Using r2SCAN+D3(BJ) in GPAW 26.7.0, we calculated the density, volume per atom and band gap of 10 crystals of space group P3m1, and the results are collected in the table below. The mean atomic mass is given by the formula of each crystal, not by the calculations.

```
crystal     density (g/cm³)  volume per atom (Å³)  band gap (eV)  mean atomic mass (u)
WSnSe2S2              6.795                21.366            0.0                  87.4
HfTiTeSe2S            6.220                24.204            0.0                  90.7
TaNbSeS3              6.167                20.149            0.0                  74.8
In3SbAs2              5.659                30.131            0.0                 102.7
ZnCd2Se3              5.569                26.195            1.1                  87.9
In4TeSe2S             5.386                29.942            0.6                  97.1
In2AsP                5.238                26.593            0.6                  83.9
In3AsP2               5.091                26.167            0.7                  80.2
HfTiS4                4.667                21.030            0.6                  59.1
Ga8Se5S3              4.649                23.414            1.6                  65.6
```

On the whole, crystals with a higher mean atomic mass also have a larger volume per atom, though the rule is not strict. The trend is not without exceptions. The mean atomic mass of HfTiTeSe2S is higher than that of In2AsP, 90.7 u compared with 83.9 u, but the volume per atom of HfTiTeSe2S is smaller: 24.204 Å³ against 26.593 Å³. A further exception comes from WSnSe2S2 and In3AsP2. The mean atomic mass of WSnSe2S2 is higher, 87.4 u compared with 80.2 u, but its volume per atom of 21.366 Å³ is smaller than the 26.167 Å³ found for In3AsP2.

These results do not reveal whether each crystal can be produced in practice. A few of them exist only on paper.